This table gives calculated values of the formation energy, volume per atom and density for 10 crystals of two elements, with every calculation done in SevenNet at the SevenNet-l3i5 level.

```
crystal    structure  formation energy (eV/atom)  volume per atom (Å³)  density (g/cm³)
Gd2O3           C2/m                     −3.4510                14.768             8.15
WMo3            P2/m                     −0.0335                16.012            12.23
MgO             R-3m                     −2.6450                 9.705             3.45
SiGe        wurtzite                      0.0381                21.921             3.81
Ti3Sn       P6_3/mmc                     −0.3476                17.997             6.05
TaZn2    cubic Laves                     −0.1026                15.010            11.49
MnSi2       fluorite                     −0.2686                13.956             4.41
SiGe7             R3                      0.1146                21.396             5.20
Si5Ge         Cmc2_1                      0.1195                22.563             2.61
Ta3Sb          Pm-3n                     −0.1092                18.639            14.80
```

In most cases, the crystals with a higher formation energy are also the ones whose volume per atom is larger, so the two properties tend to rise together. When WMo3 and Ta3Sb are compared, the tendency is reversed: WMo3 has the higher formation energy, −0.0335 eV/atom against −0.1092 eV/atom, yet its volume per atom is smaller, 16.012 Å³ against 18.639 Å³. The two ends of the range of formation energy are Si5Ge, with the highest formation energy of 0.1195 eV/atom, and Gd2O3, with the lowest formation energy of −3.4510 eV/atom.